# Table of density of states near the Fermi level and mean nearest-neighbour distance for crystals of space group P-4m2

Below are 10 crystals of space group P-4m2 with their density of states near the Fermi level and mean nearest-neighbour distance. The values come from PBEsol calculations in CP2K 2026.2. The mean atomic mass is not a calculated result. It follows from the formula.

| crystal | DOS within 0.2 eV of the Fermi level (states/eV per atom) | mean nearest-neighbour distance (Å) | mean atomic mass (u) |
|---|---|---|---|
| La2MnCoSi2 | 0.920 | 2.5552 | 74.64 |
| MnAl2ReSn2 | 0.333 | 2.6655 | 88.76 |
| HfAlTlBi2 | 0.686 | 3.0132 | 165.56 |
| La2CuAgAs4 | 0.221 | 2.7945 | 93.62 |
| Cr2HF | 1.127 | 1.8230 | 31.00 |
| GeSnPb2 | 0.208 | 2.8447 | 151.44 |
| MnAl2RePb2 | 0.369 | 2.7016 | 118.25 |
| TiSnS4 | 0.107 | 2.4679 | 49.14 |
| La2CuAgSb4 | 0.318 | 2.9930 | 117.03 |
| Co2PdPtSi2 | 0.496 | 2.3284 | 79.26 |

- HfAlTlBi2 has the largest mean nearest-neighbour distance in the table (3.0132 Å) and Cr2HF the smallest (1.8230 Å).
- On the whole, the mean atomic mass is higher where the mean nearest-neighbour distance is larger.
- Compare La2MnCoSi2 with Co2PdPtSi2: the mean nearest-neighbour distance is 2.5552 Å and 2.3284 Å respectively, so La2MnCoSi2 has the larger mean nearest-neighbour distance, yet its mean atomic mass is lower (74.64 u against 79.26 u).